Calculations with PET-OMat-S in UPET were made for 8 silicon vacancies, and the defect formation energy and outward shift of the neighbours obtained from them are listed below.

```
crystal    crystal structure                                                      defect  defect formation energy (eV)  mean outward shift of neighbours (Å)
YScSi2O7                  C2                                Si vacancy, cell of 32 atoms                         14.75                                 0.314
Si5GeN8                 R-3m                  Si vacancy (6-fold site), cell of 27 atoms                          8.55                                 0.155
Si5SnC6                 P3m1                  Si vacancy (site 2 of 5), cell of 35 atoms                          6.95                                 0.325
MnNi2Si              Heusler                                Si vacancy, cell of 31 atoms                          2.57                                 0.018
Si3Ge2                   R3m                  Si vacancy (site 6 of 6), cell of 39 atoms                          2.42                                -0.141
Co3IrSi4                  R3  Si vacancy (next to 6 Co, 1 Ir and 6 Si), cell of 31 atoms                          1.65                                -0.016
Si3Ge3Sn2                 Cm                  Si vacancy (site 1 of 3), cell of 31 atoms                          1.45                                -0.399
Si5GeC4                 Imm2                  Si vacancy (next to 3 C), cell of 29 atoms                          0.81                                 0.041
```

The highest defect formation energy in the table was that of the Si vacancy in YScSi2O7, 14.75 eV, and the lowest was that of the Si vacancy in Si5GeC4, 0.81 eV. Crystals with a higher defect formation energy tended to have a larger outward shift of the neighbours as well. This did not hold for the Si vacancy in Si3Ge2 and the Si vacancy in Si5GeC4. The defect formation energy of the Si vacancy in Si3Ge2 was higher (2.42 eV against 0.81 eV), while its outward shift of the neighbours was smaller (-0.141 Å against 0.041 Å).